For 16 germanium-doped crystals that contain nitrogen, the distance to the site's neighbours, change in volume per atom and substitution energy were calculated with PET-MAD-S 1.6 using UPET, and the results are given below.

| crystal | crystal structure | defect | mean distance to neighbours (Å) | change in volume (%) | substitution energy (eV) |
|---|---|---|---|---|---|
| Sc3AlN4 | Cmmm | Ge-doped, cell of 32 atoms | 2.41 | 5.5 | 8.29 |
| CuPN2 | I-42d | Ge-doped, cell of 32 atoms | 2.19 | 6.0 | 4.11 |
| Hf4CN3 | Pm-3m | Ge-doped, cell of 32 atoms | 2.46 | 4.1 | 4.03 |
| Ti2CN | P4/mmm | Ge-doped, cell of 32 atoms | 2.33 | 3.8 | 3.93 |
| B2PN | P3m1 | Ge-doped, cell of 36 atoms | 1.97 | 0.5 | 2.96 |
| YAl4GaN6 | Cm | Ge-doped, cell of 24 atoms | 1.94 | 0.5 | 2.86 |
| Ga2PN | P3m1 | Ge-doped, cell of 36 atoms | 2.35 | 0.5 | 2.11 |
| Ga3AsPN | P3m1 | Ge-doped, cell of 24 atoms | 2.36 | 1.0 | 1.93 |
| Al4PN3 | P3m1 | Ge-doped, cell of 32 atoms | 2.41 | 0.0 | 1.37 |
| In4SbP2N | P-4m2 | Ge-doped, cell of 32 atoms | 2.54 | 0.7 | 1.24 |
| Ga4As3N | P-43m | Ge-doped, cell of 32 atoms | 2.42 | 0.2 | 1.17 |
| Al2Ga4As5N | Pm | Ge-doped, cell of 24 atoms | 2.42 | 0.4 | 0.88 |
| Al5Ga3N8 | Cm | Ge-doped, cell of 32 atoms | 1.89 | -0.3 | 0.68 |
| ScAl2InN4 | R3m | Ge-doped, cell of 32 atoms | 2.10 | -1.6 | 0.61 |
| AlInSbN | R3m | Ge-doped, cell of 28 atoms | 2.48 | -2.3 | 0.20 |
| InN | zinc blende | Ge-doped, cell of 32 atoms | 1.91 | -2.3 | -0.70 |

The substitution energy and the change in volume per atom tend to rise together: a higher substitution energy usually goes with a larger change in volume per atom. An exception is Ge-doped B2PN, whose substitution energy of 2.96 eV is higher than that of Ge-doped Ga3AsPN (1.93 eV), while its change in volume per atom, 0.5 %, is smaller than that of Ge-doped Ga3AsPN, 1.0 %. Another exception is found for Ge-doped YAl4GaN6. With 2.86 eV, its substitution energy is higher than the 1.24 eV of Ge-doped In4SbP2N, but its change in volume per atom (0.5 %) is smaller than that of Ge-doped In4SbP2N (0.7 %). Each defect is neutral, and its energy is calculated for atoms exchanged with the pure elements.